**Calculated values of net spin moment per atom and mean nearest-neighbour distance for films that contain nickel**

The following table gives calculated values of the net spin moment per atom and mean nearest-neighbour distance for 14 films that contain nickel. All calculations were carried out with PBEsol in SIESTA 5.4.2.

```
crystal         crystal structure                     film  net moment per atom (μB)  mean nearest-neighbour distance (Å)
NiPt(110)                       –   8 Å, Pt at the surface                       0.5                                2.548
Ni2AuPt(110)                    –   8 Å, Au at the surface                       0.4                                2.547
FeNi2Pt(110)                 Pmmm                    6.3 Å                       1.2                                2.479
Ni2Pt(010)                 P2_1/m                    5.3 Å                       0.6                                2.428
Co4Ni(001)                   C2/m                   10.5 Å                       1.5                                2.395
NiCu(10-10)                  R-3m                    3.6 Å                       0.3                                2.382
CoNiCu2(110)                 Pmmm                    8.1 Å                       0.5                                2.380
Fe2Ni2Ru(110)                   –   8 Å, Ru at the surface                       1.5                                2.365
FeCoNi(11-20)                P3m1                    4.9 Å                       1.7                                2.364
Fe3Ni2(110)                     –   8 Å, Fe at the surface                       1.9                                2.326
CrNi2S2(10-11)                  –   8 Å, Cr at the surface                       0.6                                2.234
FeNiCuO3(001)                   –  13 Å, Cu at the surface                       1.1                                2.024
SrNiO2(001)                  Cmcm                    5.6 Å                       0.2                                2.015
FeNiF4(010)                  Cmmm                   10.1 Å                       1.0                                2.007
```

The mean nearest-neighbour distance and the net spin moment per atom did not show any clear connection here. Crystals that contain iron, of which there were 6, had a mean net spin moment per atom of 1.4 μB, compared with 0.6 μB for all others.